For 16 films that contain iron, we collect here the mean nearest-neighbour distance and surface energy as obtained from PET-OMat-S calculations carried out in UPET.

```
crystal          crystal structure    film  mean nearest-neighbour distance (Å)  surface energy (J/m²)
GdFe2Sb2(101)               I4/mmm   7.5 Å                                2.575                  0.577
FeSe2(010)                    Pnnm  11.6 Å                                2.320                  0.826
FeS2(001)                     Pnnm   5.1 Å                                2.113                  1.157
Al5FeCu4(010)                 C2/m   8.0 Å                                2.468                  1.397
Zr2Fe(101)                  I4/mcm   4.2 Å                                2.421                  1.508
FeCoSi4(11-20)                R-3m   7.6 Å                                2.316                  1.544
FeCu4(10-11)                  R-3m   6.6 Å                                2.478                  1.762
ScTaFe2(110)               Heusler   8.6 Å                                2.544                  2.057
FeNiPt(11-20)                 P3m1   4.0 Å                                2.453                  2.115
Fe2Co2NiPt(010)               Amm2   5.5 Å                                2.491                  2.327
FeNi(10-10)                   R-3m   5.8 Å                                2.443                  2.336
Fe2Co5(100)                   C2/m   8.1 Å                                2.403                  2.360
VFe(110)                 CsCl type   8.0 Å                                2.407                  2.392
MnFe2Co(110)                  P4mm   8.0 Å                                2.407                  2.428
FeNi3(100)                  I4/mmm   5.2 Å                                2.466                  2.473
Fe3Re(10-11)              P6_3/mmc   8.8 Å                                2.430                  3.155
```

The largest mean nearest-neighbour distance in the table belongs to GdFe2Sb2(101) (2.575 Å), and the smallest to FeS2(001) (2.113 Å). Knowing the surface energy of a crystal in this set says little about its mean nearest-neighbour distance.